### Sheets that contain zirconium: mean nearest-neighbour distance and band gap

Listed below are the mean nearest-neighbour distance and band gap of 13 sheets that contain zirconium. All values were obtained from calculations with PBE in CP2K 2026.2.

```
crystal        mean nearest-neighbour distance (Å)  band gap (eV)
ZrHf3Sn4Se16                                 2.713           0.00
Zr4Te2SeS5                                   2.636           0.00
Zr2Hf2Te3SeS4                                2.645           0.00
ZrHfSeS2O3                                   2.030           1.12
Zr3Cl2F4                                     2.348           1.32
Zr4BrN4Cl3                                   2.327           1.87
ZrHf3TeSe7                                   2.701           0.17
ZrHfSn2Se8                                   2.716           0.00
ZrWSe4                                       2.607           0.00
ZrWSeS3                                      2.479           0.00
ZrCl2                                        2.618           1.06
ZrHfTi2TeSe7                                 2.625           0.00
ZrHfSeO5                                     1.954           0.65
```

A larger mean nearest-neighbour distance tends to go with a smaller band gap in this table. This does not hold for ZrHf3TeSe7 and ZrWSe4. The mean nearest-neighbour distance of ZrHf3TeSe7 is larger (2.701 Å against 2.607 Å), but its band gap is larger (0.17 eV against 0.00 eV).

Zr2Hf2Te3SeS4 (mean nearest-neighbour distance 2.645 Å, band gap 0.00 eV) and ZrCl2 (mean nearest-neighbour distance 2.618 Å, band gap 1.06 eV) agree closely in the first property but not in the second. In this set, the mean nearest-neighbour distance is largest for ZrHfSn2Se8 and smallest for ZrHfSeO5, with values of 2.716 Å and 1.954 Å.